Calculations with revPBE in GPAW 26.7.0 give the maximum atomic spin moment, degree of spin polarisation near the Fermi level and density of states near the Fermi level of 6 crystals that contain arsenic, collected in the table below. The structures themselves come from an earlier relaxation with PBEsol.

```
crystal          max. spin moment of an atom (μB)  degree of spin polarisation (%)  DOS within 0.2 eV of the Fermi level (states/eV per atom)
ScVAs2 (R-3m)                               1.584                             76.9                                                      0.935
Fe2As (P4/nmm)                              2.224                             74.7                                                      0.969
MnNiAsBr (P3m1)                             3.359                             60.7                                                      0.486
MnCoAs4 (P2/m)                              0.633                             60.1                                                      0.362
ScV3As5 (P-62m)                             1.089                             40.8                                                      0.798
MnRuAs (P-62m)                              3.479                             37.2                                                      0.453
```

- Looking at density of states near the Fermi level alone, Fe2As leads with 0.969 states/eV per atom, and MnCoAs4 trails with 0.362 states/eV per atom.
- Where the density of states near the Fermi level is higher, the degree of spin polarisation near the Fermi level is mostly higher too.
- The tendency has exceptions, among them Fe2As and ScVAs2. Although the density of states near the Fermi level of Fe2As is higher, at 0.969 states/eV per atom against 0.935 states/eV per atom, its degree of spin polarisation near the Fermi level is lower: 74.7 % against 76.9 %.
- Among the 3 crystals that contain manganese, the mean density of states near the Fermi level is 0.434 states/eV per atom. For all the others it is 0.901 states/eV per atom.